Transverse speed of sound and mean nearest-neighbour distance of crystals that contain selenium

For 8 crystals that contain selenium, the transverse speed of sound and mean nearest-neighbour distance were calculated with UPET at the PET-OMat-S level and are given in the table.

| crystal | structure | transverse speed of sound (km/s) | mean nearest-neighbour distance (Å) |
|---|---|---|---|
| Cd4TeSeS2 | Amm2 | 1.69 | 2.634 |
| Na3SbSe2S2 | Fmm2 | 1.62 | 2.615 |
| Zn4Te2SeS | C2 | 2.20 | 2.494 |
| VCu3SeS3 | R3m | 2.42 | 2.265 |
| In2Cu2SeS3 | C2 | 2.21 | 2.386 |
| Hg4TeSeS2 | P3m1 | 1.36 | 2.648 |
| Zn5TeSeS3 | Imm2 | 2.49 | 2.429 |
| Cd2Hg2TeSeS2 | Amm2 | 1.49 | 2.647 |

- With 2.49 km/s, Zn5TeSeS3 has the highest transverse speed of sound in the table, while Hg4TeSeS2 has the lowest, 1.36 km/s.
- A higher transverse speed of sound usually goes together with a smaller mean nearest-neighbour distance in this table.
- Cd4TeSeS2 has a higher transverse speed of sound than Na3SbSe2S2 (1.69 km/s against 1.62 km/s), but its mean nearest-neighbour distance is larger (2.634 Å against 2.615 Å).